# Results for crystals of space group P-31m that contain nitrogen: formation energy, mean nearest-neighbour distance, elastic constant C33 and lattice parameter c

This table holds formation energy, mean nearest-neighbour distance, elastic constant C33 and lattice parameter c for 12 crystals of space group P-31m that contain nitrogen. The values come from MACE-MPA-0 calculations run in MACE.

| crystal | formation energy (eV/atom) | mean nearest-neighbour distance (Å) | C33 (GPa) | c (Å) |
|---|---|---|---|---|
| Mn2N | -0.366 | 1.9419 | 202.6 | 4.377 |
| Cr2N | -0.423 | 1.9212 | 400.1 | 4.452 |
| V6PN2 | -0.731 | 2.0143 | 306.7 | 4.633 |
| W2N | -0.137 | 2.1221 | 350.1 | 4.747 |
| Ti6NO2 | -1.712 | 2.0777 | 358.9 | 4.786 |
| Ta2N | -0.907 | 2.1604 | 450.3 | 4.907 |
| Mo2N | -0.293 | 2.1046 | 401.8 | 4.940 |
| HfTi5N6 | -1.504 | 2.1648 | 543.5 | 5.327 |
| HfNb5N6 | -1.070 | 2.2388 | 620.8 | 5.732 |
| HfMo5N6 | -0.522 | 2.1945 | 773.6 | 5.775 |
| HfW5N6 | -0.395 | 2.1855 | 883.1 | 5.806 |
| Mn2FeC6N6 | 0.102 | 1.3743 | 140.9 | 6.464 |

Crystals with a larger mean nearest-neighbour distance mostly have a higher elastic constant C33 as well. An exception appears with V6PN2 (mean nearest-neighbour distance 2.0143 Å, elastic constant C33 306.7 GPa) and Cr2N (mean nearest-neighbour distance 1.9212 Å, elastic constant C33 400.1 GPa): the crystal with the larger mean nearest-neighbour distance, V6PN2, has the lower elastic constant C33.

The elastic constant C33 shows no steady trend along Cr2N 400.1 GPa, Mo2N 401.8 GPa, W2N 350.1 GPa, although only one element is replaced, down its group. Of the crystals in the table, 4 contain hafnium. Their mean elastic constant C33 is 705.2 GPa, and that of the others is 326.4 GPa.